# Crystals that contain cerium: calculated volume per atom and minimum direct gap

For 7 crystals that contain cerium, the volume per atom and minimum direct gap were calculated with PBEsol in GPAW 26.7.0 and are given in the table. The mean atomic mass column is derived from the formula, not from the calculations.

```
crystal            structure  volume per atom (Å³)  minimum direct gap (eV)  mean atomic mass (u)
BaNaCePO6              F-43m                12.520                      1.4                    43
Ce2TiO6                P-3m1                11.820                      1.1                    47
BaNaCeAsO6             F-43m                13.517                      1.8                    47
BaNaCeNbO6             F-43m                14.833                      2.2                    49
Sr2CeSnO6             P4/mmm                15.088                      2.5                    53
CeO2                fluorite                13.157                      2.1                    57
BaCeO3      cubic perovskite                17.308                      2.4                    65
```

The volume per atom and the minimum direct gap tend to rise together across the table. BaNaCeAsO6 has a larger volume per atom than CeO2, 13.517 Å³ against 13.157 Å³. Its minimum direct gap is nevertheless smaller, 1.8 eV against 2.1 eV. Sr2CeSnO6 has the largest minimum direct gap in the set, 2.5 eV, while Ce2TiO6 has the smallest minimum direct gap, 1.1 eV.